Crystals of space group Amm2: mean nearest-neighbour distance and density of states near the Fermi level

Calculations with PBE, performed in VASP, provide the mean nearest-neighbour distance and density of states near the Fermi level of 16 crystals of space group Amm2, which are shown in the table. Calculations of this kind do not show whether all of these crystals can be made, and some of them exist only on paper.

\begin{tabular}{lrr}
\hline
crystal & mean nearest-neighbour distance (Å) & DOS within 0.2 eV of the Fermi level (states/eV per atom) \\
\hline
Y2GaSn2As & 2.978 & 0.419 \\
Ca2Zr2Se5S & 2.681 & 0.123 \\
SrZrGaSb & 2.917 & 0.652 \\
Ta2Au2P3Cl3 & 2.488 & 0.396 \\
Ta3CN2 & 2.103 & 0.222 \\
Ta2Nb3N5 & 2.228 & 0.072 \\
KB2C6 & 1.637 & 0.229 \\
BaCaNb2O6 & 2.155 & 0.264 \\
Ba2AlSb & 3.235 & 0.591 \\
Pd2Pt4Si3 & 2.458 & 0.232 \\
Cu5AgPb2 & 2.653 & 0.306 \\
Ta2Ag2P3Cl3 & 2.519 & 0.493 \\
Ta2WMo3 & 2.735 & 0.512 \\
RbB2C6 & 1.651 & 0.231 \\
CsB2C6 & 1.664 & 0.233 \\
Cu5AgSn2 & 2.681 & 0.270 \\
\hline
\end{tabular}

Crystals with a larger mean nearest-neighbour distance tend to have a higher density of states near the Fermi level as well, although the relation is not strict. Not every pair follows this rule. With 2.681 Å against 2.155 Å, Ca2Zr2Se5S has a larger mean nearest-neighbour distance than BaCaNb2O6, but its density of states near the Fermi level is lower: 0.123 states/eV per atom compared with 0.264 states/eV per atom. The density of states near the Fermi level ranges from 0.072 states/eV per atom for Ta2Nb3N5 to 0.652 states/eV per atom for SrZrGaSb. The series KB2C6 0.229 states/eV per atom, RbB2C6 0.231 states/eV per atom, CsB2C6 0.233 states/eV per atom differs only in one element, taken from successive rows of the same group, and its density of states near the Fermi level increases throughout.